## Crystals that contain chlorine: calculated density, volume per atom and net spin moment per atom

For 6 crystals that contain chlorine, we calculated the density, volume per atom and net spin moment per atom with r2SCAN, using VASP, and collect the results in the following table.

```json
[
  {"crystal": "Rb2ZnCoCl6 (P-3m1)", "density (g/cm³)": 3.3, "volume per atom (Å³)": 25.433, "net moment per atom (μB)": 0.300},
  {"crystal": "Cs2ReCl6 (Fm-3m)", "density (g/cm³)": 4.0, "volume per atom (Å³)": 30.893, "net moment per atom (μB)": 0.333},
  {"crystal": "FeH4Cl2O2 (C2/m)", "density (g/cm³)": 2.4, "volume per atom (Å³)": 12.261, "net moment per atom (μB)": 0.444},
  {"crystal": "Mg2FeCl6 (Fm-3m)", "density (g/cm³)": 2.7, "volume per atom (Å³)": 21.909, "net moment per atom (μB)": 0.474},
  {"crystal": "MnH4BrClO2 (Cm)", "density (g/cm³)": 2.8, "volume per atom (Å³)": 13.784, "net moment per atom (μB)": 0.556},
  {"crystal": "Ca2FeClO3 (P4/nmm)", "density (g/cm³)": 3.6, "volume per atom (Å³)": 14.406, "net moment per atom (μB)": 0.681}
]
```

In most cases, a larger volume per atom goes together with a higher density. Rb2ZnCoCl6 is an exception to this trend: its volume per atom is larger than that of Ca2FeClO3 (25.433 Å³ against 14.406 Å³), yet its density is lower (3.3 g/cm³ against 3.6 g/cm³). The density of a crystal is its mean atomic mass divided by its volume per atom. With the mass in u and the volume in Å³, multiplying by 1.6605 gives the density in g/cm³. The density is highest for Cs2ReCl6 (4.0 g/cm³) and lowest for FeH4Cl2O2 (2.4 g/cm³).